Listed below are the volume per atom, minimum direct gap and density of 16 crystals that contain caesium, as calculated using PBE+D3(BJ) and the VASP 6.6.1 code. These results do not imply that all of the crystals can be prepared. Calculations of this kind are silent on that question, and some of the structures are hypothetical.

| crystal | structure | volume per atom (Å³) | minimum direct gap (eV) | density (g/cm³) |
|---|---|---|---|---|
| CsBrF6 | R-3 | 18.6 | 3.968 | 3.650 |
| Cs3HI2 | P4/mmm | 54.6 | 3.022 | 3.311 |
| CsSnBr3 | cubic perovskite | 39.0 | 0.473 | 4.187 |
| CsBr | CsCl type | 40.0 | 4.463 | 4.421 |
| CsAu | CsCl type | 38.3 | 1.529 | 7.152 |
| CsI | CsCl type | 47.6 | 3.967 | 4.534 |
| Cs2Na2Br2O | I4/mmm | 36.1 | 0.967 | 3.204 |
| CsCdBr3 | P6_3/mmc | 34.7 | 2.871 | 4.648 |
| Cs2Zn3SeN2 | P6/mmm | 29.3 | 0.444 | 4.031 |
| Cs2NaGaF6 | Fm-3m | 16.8 | 5.950 | 4.683 |
| Cs2SiTe4 | P-1 | 42.7 | 1.253 | 4.463 |
| CsCaBr3 | cubic perovskite | 36.7 | 4.767 | 3.738 |
| Cs2SiSe4 | C2/m | 35.2 | 1.930 | 4.108 |
| CsCl | rock salt | 42.4 | 4.975 | 3.296 |
| CsF | CsCl type | 24.5 | 6.090 | 5.154 |
| Cs2SnPbBr3Cl3 | Pm | 36.6 | 1.245 | 4.256 |

Of all entries, CsF shows the largest minimum direct gap, 6.090 eV, and Cs2Zn3SeN2 the smallest, 0.444 eV. No clear relation between the density and the minimum direct gap is apparent in these data. A similar density does not imply a similar minimum direct gap, as CsCdBr3 (4.648 g/cm³, 2.871 eV) and Cs2NaGaF6 (4.683 g/cm³, 5.950 eV) show. Separating the 3 crystals that contain fluorine from the others gives mean values of the minimum direct gap of 5.336 eV and 2.454 eV, respectively.